The table lists volume per atom and density for 9 crystals of space group Cm that contain germanium, calculated with PBEsol in SIESTA 5.4.2. The column for mean atomic mass is computed from the formula alone.

```
crystal     volume per atom (Å³)  mean atomic mass (u)  density (g/cm³)
GePb4C3                    20.29                   117             9.59
SiGe2Pb                    26.57                    95             5.95
Si2Ge3Pb                   24.78                    80             5.37
Si2Ge4Sn3C                 23.12                    71             5.13
SiGe4Sn3C2                 20.90                    70             5.55
Si3Ge3PbC                  20.08                    65             5.39
TaSi3Ge3C                  18.67                    62             5.51
Si3Ge3SnC                  19.57                    54             4.59
SiGe                       21.75                    50             3.84
```

The density ranges from 3.84 g/cm³ for SiGe to 9.59 g/cm³ for GePb4C3. A higher mean atomic mass mostly goes with a higher density in this table. Si2Ge4Sn3C and TaSi3Ge3C do not follow this tendency. Si2Ge4Sn3C has the higher mean atomic mass (71 u against 62 u), but its density is lower (5.13 g/cm³ against 5.51 g/cm³). Si2Ge4Sn3C has the heavier atoms, yet it is the less dense of the two. The reason is the space they occupy: the volume per atom is 23.12 Å³ for Si2Ge4Sn3C against 18.67 Å³ for TaSi3Ge3C, and density is mean atomic mass divided by volume per atom. Averaged over the 4 entries that contain lead, the density is 6.58 g/cm³, compared with 4.92 g/cm³ for the rest.